# Crystals that contain titanium: bulk modulus, volume per atom, heat capacity at 300 K and density

The table below lists the bulk modulus, volume per atom, heat capacity at 300 K and density of 6 crystals that contain titanium, calculated with PBEsol in Quantum ESPRESSO.

| crystal | bulk modulus (GPa) | volume per atom (Å³) | isobaric heat capacity at 300 K (J/(K·mol of atoms)) | density (g/cm³) |
|---|---|---|---|---|
| TiZn3 (Cu3Au type) | 117.03 | 14.3 | 24.6 | 7.1 |
| TiNb2B6 (R-3m) | 291.98 | 8.9 | 15.8 | 6.2 |
| TiAl3 (I4/mmm) | 111.71 | 15.5 | 22.5 | 3.4 |
| Ti2TaB6 (R-3m) | 285.25 | 8.6 | 15.2 | 7.3 |
| Ti2AlB6 (R-3m) | 241.62 | 8.4 | 15.1 | 4.1 |
| TiZnIr2 (P4/mmm) | 250.03 | 13.9 | 23.8 | 14.9 |

TiZn3 shows the highest heat capacity at 300 K, 24.6 J/(K·mol of atoms), whereas Ti2AlB6 shows the lowest, 15.1 J/(K·mol of atoms). On the whole, the volume per atom is larger where the heat capacity at 300 K is higher, though the tendency is not strict.

Comparing TiZn3 with TiAl3 gives a counterexample. The heat capacity at 300 K is higher for TiZn3 (24.6 J/(K·mol of atoms) against 22.5 J/(K·mol of atoms)), while the volume per atom is smaller (14.3 Å³ against 15.5 Å³). Averaged over the 3 crystals that contain boron, the heat capacity at 300 K is 15.4 J/(K·mol of atoms). For the others the average is 23.6 J/(K·mol of atoms).